# Computed distance to the site's neighbours, change in volume per atom, maximum gap near the Fermi level and substitution energy of chlorine-doped crystals

The table lists the distance to the site's neighbours, change in volume per atom, maximum gap near the Fermi level and substitution energy of 12 chlorine-doped crystals, which we calculate with rev-vdW-DF2 in VASP 6.6.1.

```
crystal    crystal structure                                                                defect  mean distance to neighbours (Å)  change in volume (%)  max. gap near the Fermi level (eV)  substitution energy (eV)
BiSI                    Pnma                                            Cl-doped, cell of 24 atoms                            2.911                 −1.65                                 1.6                      −0.4
WMoTe2SeS               P3m1                                            Cl-doped, cell of 24 atoms                            2.508                 −1.25                                 0.4                       0.7
Mo4Se7S                   Pm                                            Cl-doped, cell of 24 atoms                            2.527                 −0.88                                 0.6                       0.6
InBr                    Cmcm                                            Cl-doped, cell of 24 atoms                            3.132                 −0.73                                 1.1                      −0.2
WMoTe2Se2               P3m1                                            Cl-doped, cell of 24 atoms                            2.523                 −0.59                                 0.4                       0.5
Ga2TeSe                  R3m  Cl-doped, −1.2% biaxial strain in the (0001) plane, cell of 28 atoms                            2.619                 −0.24                                 0.5                       0.5
HfS2               CdI2 type                                            Cl-doped, cell of 27 atoms                            2.673                 −0.22                                 1.0                      −0.2
W4SeS7                  P3m1                                            Cl-doped, cell of 36 atoms                            2.541                  0.04                                 0.3                       1.6
MoTeSe                 P-6m2                                            Cl-doped, cell of 24 atoms                            2.544                  0.06                                 0.4                       0.6
WSeS                   P-6m2                                            Cl-doped, cell of 24 atoms                            2.553                  0.29                                 0.6                       1.6
PtSn2S6                 C2/m                                            Cl-doped, cell of 27 atoms                            2.703                  0.43                                 0.8                       0.1
WMoTe3S                 P3m1                                            Cl-doped, cell of 24 atoms                            2.569                  0.63                                 0.4                       1.2
```

The table places Cl-doped BiSI at the top in maximum gap near the Fermi level, with 1.6 eV, and Cl-doped W4SeS7 at the bottom, with 0.3 eV. Crystals with a larger distance to the site's neighbours mostly have a larger maximum gap near the Fermi level as well. Cl-doped WMoTe3S and Cl-doped Mo4Se7S run against this tendency: Cl-doped WMoTe3S has the larger distance to the site's neighbours of the two (2.569 Å against 2.527 Å), yet its maximum gap near the Fermi level, 0.4 eV, is smaller than that of Cl-doped Mo4Se7S, 0.6 eV. A similar exception appears for Cl-doped W4SeS7 and Cl-doped WMoTe2SeS: the distance to the site's neighbours of Cl-doped W4SeS7 is larger than that of Cl-doped WMoTe2SeS (2.541 Å against 2.508 Å), but the maximum gap near the Fermi level of Cl-doped W4SeS7 is smaller (0.3 eV against 0.4 eV). The 7 crystals that contain selenium have a mean maximum gap near the Fermi level of 0.5 eV, the others one of 1.0 eV.

The defects are neutral, and their energies refer to atoms exchanged with the pure elements.